## Calculated elastic constant C11, lattice parameter a and elastic constant C12 of crystals with the rutile structure that contain oxygen

The table lists the calculated elastic constant C11, lattice parameter a and elastic constant C12 of 6 crystals with the rutile structure that contain oxygen, obtained with r2SCAN+D3(BJ)-ATM in the unnamed plane-wave code.

| crystal | C11 (GPa) | a (Å) | C12 (GPa) |
|---|---|---|---|
| HfO2 | 287 | 4.8303 | 203.69 |
| SnO2 | 257 | 4.7502 | 179.81 |
| VO2 | 325 | 4.5315 | 237.64 |
| IrO2 | 341 | 4.4802 | 285.82 |
| GeO2 | 333 | 4.4014 | 192.69 |
| SiO2 | 460 | 4.1767 | 211.17 |

Among these crystals, HfO2 has the largest lattice parameter a, at 4.8303 Å, and SiO2 the smallest lattice parameter a, at 4.1767 Å. In general, the elastic constant C11 is lower for crystals whose lattice parameter a is larger. One exception is HfO2, whose lattice parameter a (4.8303 Å) is larger than that of SnO2 (4.7502 Å) while its elastic constant C11 (287 GPa) is higher than that of SnO2 (257 GPa). For SiO2 4.1767 Å, GeO2 4.4014 Å, SnO2 4.7502 Å, where only one element changes down a group, each step increases the lattice parameter a.